Listed below are 7 crystals that contain germanium together with their formation energy, effective hole mass and effective electron mass, as calculated with PBE using SIESTA.

| crystal | formation energy (eV/atom) | hole mass (mₑ) | electron mass (mₑ) |
|---|---|---|---|
| SiGe (I-4m2) | 0.322 | 0.12 | 0.3 |
| HfSi4GeN8 (R3m) | −0.882 | 0.61 | 0.3 |
| Ta2GeSnO8 (I-4) | −2.180 | 0.93 | 1.0 |
| Hf4SiGeSn2O16 (Pmmm) | −2.549 | 1.72 | 0.3 |
| ZrGeO4 (P2_12_12) | −2.470 | 1.74 | 0.5 |
| Hf2SiGeO8 (Cmmm) | −2.666 | 1.74 | 0.4 |
| Mg2SiGeO6 (Cm) | −2.504 | 3.02 | 0.4 |

Of all entries, SiGe shows the highest formation energy and Hf2SiGeO8 the lowest, with values of 0.322 eV/atom and −2.666 eV/atom. The table shows a tendency for the formation energy to be lower in crystals whose effective hole mass is larger. The trend does not hold for ZrGeO4 and Hf4SiGeSn2O16. Although the effective hole mass of ZrGeO4 is larger, at 1.74 mₑ compared with 1.72 mₑ, its formation energy is higher: −2.470 eV/atom against −2.549 eV/atom.